The mean nearest-neighbour distance, effective hole mass and band gap of crystals that contain antimony

The table below gives the mean nearest-neighbour distance, effective hole mass and band gap of 8 crystals that contain antimony, calculated with r2SCAN+SOC in the unnamed code. Unlike the other columns, the mean atomic mass needs no calculation, since the formula alone fixes it.

| crystal | mean nearest-neighbour distance (Å) | hole mass (mₑ) | mean atomic mass (u) | band gap (eV) |
|---|---|---|---|---|
| B3SbAsP (P3m1) | 2.040 | 0.25 | 43 | 0.522 |
| Al3SbAsP (P3m1) | 2.451 | 0.25 | 51 | 0.634 |
| ZnSiSbAs (I2_12_12_1) | 2.466 | 0.14 | 73 | 0.542 |
| MgZnSi2Sb2As2 (C2) | 2.480 | 0.16 | 67 | 0.642 |
| ZnAlSbSe (R3m) | 2.514 | 0.20 | 73 | 0.398 |
| Al2GaSb2As (Cm) | 2.534 | 0.16 | 74 | 0.966 |
| Al2InSb2As (Cm) | 2.574 | 0.15 | 81 | 0.869 |
| La2BeSb2Te (P-6m2) | 2.761 | 0.43 | 110 | 0.754 |

If we sort the table by effective hole mass, La2BeSb2Te comes out on top with 0.43 mₑ and ZnSiSbAs at the bottom with 0.14 mₑ. Knowing the effective hole mass of a crystal here tells you little about its band gap. If we split the table, the 3 crystals that contain zinc average 0.17 mₑ in effective hole mass, and the rest average 0.25 mₑ.